Survey of shear modulus and longitudinal speed of sound in crystals that contain silicon

For this screening we calculated the shear modulus and longitudinal speed of sound of 7 crystals that contain silicon using MACE-MPA-0 as implemented in MACE, and the results are collected in the table.

| crystal | shear modulus (GPa) | longitudinal speed of sound (km/s) |
|---|---|---|
| Si2GeSn3O12 (P1) | 17.10 | 3.5 |
| Si4Ge4Sn3Pb (Cm) | 23.23 | 4.2 |
| MgSiAs2 (R-3m) | 38.93 | 5.3 |
| LiTbSi (half-Heusler) | 40.28 | 4.8 |
| Si5Ge (C2/m) | 47.30 | 7.2 |
| Ti4Pt4SiGe3 (P-43m) | 56.98 | 5.1 |
| ZrTi3Si3Ge (Pm) | 84.00 | 7.1 |

As a rule, though not without exceptions, a crystal with a higher longitudinal speed of sound in this table also has a higher shear modulus. Not every crystal fits, though. MgSiAs2 has a longitudinal speed of sound of 5.3 km/s against 4.8 km/s for LiTbSi, but its shear modulus, at 38.93 GPa, is lower than the 40.28 GPa of LiTbSi. The longitudinal speed of sound hardly separates Si5Ge from ZrTi3Si3Ge (7.2 km/s against 7.1 km/s), while the shear modulus does, at 47.30 GPa and 84.00 GPa. ZrTi3Si3Ge stands out with the highest shear modulus in the table (84.00 GPa), and Si2GeSn3O12 has the lowest shear modulus (17.10 GPa).